### Log entry, point defects in crystals that contain fluorine: density of states near the Fermi level, defect formation energy and maximum shift of a host atom

Below are calculated density of states near the Fermi level, defect formation energy and maximum shift of a host atom for 9 point defects in crystals that contain fluorine. The method throughout is PBEsol, and the code is the unnamed code.

| crystal | crystal structure | defect | DOS within 0.4 eV of the Fermi level (states/eV per atom) | defect formation energy (eV) | max. shift of a host atom (Å) |
|---|---|---|---|---|---|
| Ba6NO3F2 | C2/m | O vacancy (site 1 of 2), cell of 35 atoms | 0.273 | 6.0 | 0.118 |
| NbFeF6 | Fm-3m | Nb vacancy, cell of 31 atoms | 0.334 | 5.5 | 0.267 |
| V6O7F5 | Amm2 | O vacancy (site 1 of 3), cell of 35 atoms | 0.573 | 5.4 | 0.292 |
| CsAgF3 | I4/mcm | Cs vacancy, cell of 29 atoms | 0.217 | 4.9 | 0.110 |
| Sr2Fe2Se2OF2 | I4/mmm | Sr vacancy, cell of 35 atoms | 0.572 | 4.9 | 0.272 |
| TiCoF6 | Fm-3m | F vacancy, cell of 31 atoms | 0.447 | 4.1 | 0.203 |
| Rb2AgPdF6 | I4/mmm | Rb vacancy, cell of 29 atoms | 0.242 | 3.7 | 0.119 |
| Ta2F | Fmmm | Ta vacancy, cell of 35 atoms | 0.631 | 1.5 | 0.371 |
| KFeF3 | I4/mcm | O interstitial, cell of 31 atoms | 0.498 | −1.6 | 2.590 |

The density of states near the Fermi level ranges from 0.217 states/eV per atom for the Cs vacancy in CsAgF3 up to 0.631 states/eV per atom for the Ta vacancy in Ta2F. The density of states near the Fermi level and the maximum shift of a host atom mostly rise together here, with a few crystals out of step. Take the O vacancy in V6O7F5 (density of states near the Fermi level 0.573 states/eV per atom, maximum shift of a host atom 0.292 Å) and the O interstitial in KFeF3 (density of states near the Fermi level 0.498 states/eV per atom, maximum shift of a host atom 2.590 Å). The first has the higher density of states near the Fermi level, but its maximum shift of a host atom is smaller, which goes against the trend.